Listed: change in volume per atom and maximum gap near the Fermi level of 9 tungsten-doped crystals, computed with PBEsol in VASP.

| crystal | crystal structure | defect | change in volume (%) | max. gap near the Fermi level (eV) |
|---|---|---|---|---|
| ZrO2 | P4_2/nmc | W-doped, cell of 24 atoms | −1.63 | 2.87 |
| TaAlO4 | Cmmm | W-doped, cell of 24 atoms | −0.86 | 1.03 |
| TaNbO5 | Immm | W-doped, cell of 28 atoms | −0.49 | 1.72 |
| NbCoPb | half-Heusler | W-doped, cell of 24 atoms | −0.37 | 0.92 |
| YTaO4 | P2/c | W-doped, cell of 24 atoms | −0.09 | 3.12 |
| LuTaO4 | C2/c | W-doped, cell of 24 atoms | −0.05 | 2.99 |
| Rb2MoO4 | C2/m | W-doped, cell of 28 atoms | 0.32 | 4.45 |
| CsReO4 | I4_1/amd | W-doped, cell of 24 atoms | 0.48 | 3.96 |
| YVO4 | I4_1/amd | W-doped, cell of 36 atoms | 1.47 | 2.98 |

W-doped YVO4 has the largest change in volume per atom in the table, at 1.47 %. W-doped ZrO2 has the smallest, at −1.63 %. Where the maximum gap near the Fermi level is larger, the change in volume per atom is usually larger as well. The trend is not followed by W-doped ZrO2 and W-doped NbCoPb. The maximum gap near the Fermi level of W-doped ZrO2 is larger (2.87 eV, against 0.92 eV for W-doped NbCoPb), while the change in volume per atom of W-doped ZrO2, at −1.63 %, is smaller than the −0.37 % of W-doped NbCoPb. The tendency is also broken by W-doped YTaO4 and W-doped YVO4. The maximum gap near the Fermi level of W-doped YTaO4 is larger than that of W-doped YVO4 (3.12 eV compared with 2.98 eV), yet W-doped YTaO4 shows a smaller change in volume per atom (−0.09 % compared with 1.47 %). The maximum gap near the Fermi level of W-doped LuTaO4 (2.99 eV) is close to that of W-doped YVO4 (2.98 eV). Their change in volume per atom, however, is −0.05 % and 1.47 % respectively.